**Calculated band gap and ionisation energy for films with (001) faces**

Below are the band gap and ionisation energy of 7 films with (001) faces, all calculated with HSE03 in VASP. For the geometries, I used structures relaxed with r2SCAN.

| crystal | crystal structure | film | band gap (eV) | ionisation energy (eV) |
|---|---|---|---|---|
| Si(001) | Ia-3 | 6.7 Å, H-capped | 1.2 | 4.658 |
| AlSiP3(001) | Pnma | 6.1 Å | 1.7 | 5.442 |
| InAs(001) | Pa-3 | 3.8 Å | 2.2 | 5.631 |
| YbTe(001) | rock salt | 12.5 Å | 2.1 | 5.120 |
| BiVO4(001) | I4_1/a | 11.6 Å | 3.1 | 7.893 |
| NbInO4(001) | P2/c | 5.1 Å | 3.8 | 7.803 |
| GaAs(001) | Pa-3 | 10.6 Å | 1.1 | 5.037 |

Crystals with a larger band gap mostly have a higher ionisation energy as well, though not in every case. Si(001) and GaAs(001) go the other way. The band gap is 1.2 eV for Si(001) and 1.1 eV for GaAs(001), so larger for Si(001), but the ionisation energy of Si(001) is lower, 4.658 eV against 5.037 eV. Of all the crystals here, BiVO4(001) has the highest ionisation energy (7.893 eV) and Si(001) the lowest (4.658 eV).